### Computed formation energy, minimum direct gap and volume per atom for crystals of space group P-3m1

Calculations with PBEsol in the unnamed code were carried out for 14 crystals of space group P-3m1. The resulting formation energy, minimum direct gap and volume per atom are summarized in the table.

<table>
<tr><th>crystal</th><th>formation energy (eV/atom)</th><th>minimum direct gap (eV)</th><th>volume per atom (Å³)</th></tr>
<tr><td>BaSr2Zr3O9</td><td>-3.341</td><td>3.5</td><td>14.267</td></tr>
<tr><td>Pb3SeS2</td><td>-0.553</td><td>0.2</td><td>26.580</td></tr>
<tr><td>Zr2HfO6</td><td>-3.481</td><td>3.7</td><td>10.778</td></tr>
<tr><td>BaMg2As2</td><td>-0.954</td><td>1.5</td><td>26.395</td></tr>
<tr><td>LaIn2N3</td><td>-0.323</td><td>0.9</td><td>14.249</td></tr>
<tr><td>SiCO4</td><td>-1.461</td><td>2.0</td><td>13.710</td></tr>
<tr><td>Mg2GeO4</td><td>-2.339</td><td>3.4</td><td>11.048</td></tr>
<tr><td>ScAl2GaO6</td><td>-2.893</td><td>3.4</td><td>9.950</td></tr>
<tr><td>BaCa2F6</td><td>-3.892</td><td>7.0</td><td>15.250</td></tr>
<tr><td>Ce2ZrO6</td><td>-3.469</td><td>1.9</td><td>12.337</td></tr>
<tr><td>Mg3Sb2</td><td>-0.380</td><td>1.1</td><td>25.752</td></tr>
<tr><td>CdPb2SeS2</td><td>-0.529</td><td>0.7</td><td>24.391</td></tr>
<tr><td>Hf2SnO6</td><td>-2.828</td><td>3.0</td><td>10.793</td></tr>
<tr><td>Ba3ZrHf2O9</td><td>-3.412</td><td>3.5</td><td>14.452</td></tr>
</table>

Values of the formation energy range from -3.892 eV/atom for BaCa2F6 to -0.323 eV/atom for LaIn2N3. In most cases, the minimum direct gap is smaller where the formation energy is higher. One deviation is seen for Mg2GeO4 compared with Ce2ZrO6: the formation energy is higher for Mg2GeO4 (-2.339 eV/atom) than for Ce2ZrO6 (-3.469 eV/atom), whereas the minimum direct gap of Mg2GeO4 (3.4 eV) is larger than that of Ce2ZrO6 (1.9 eV).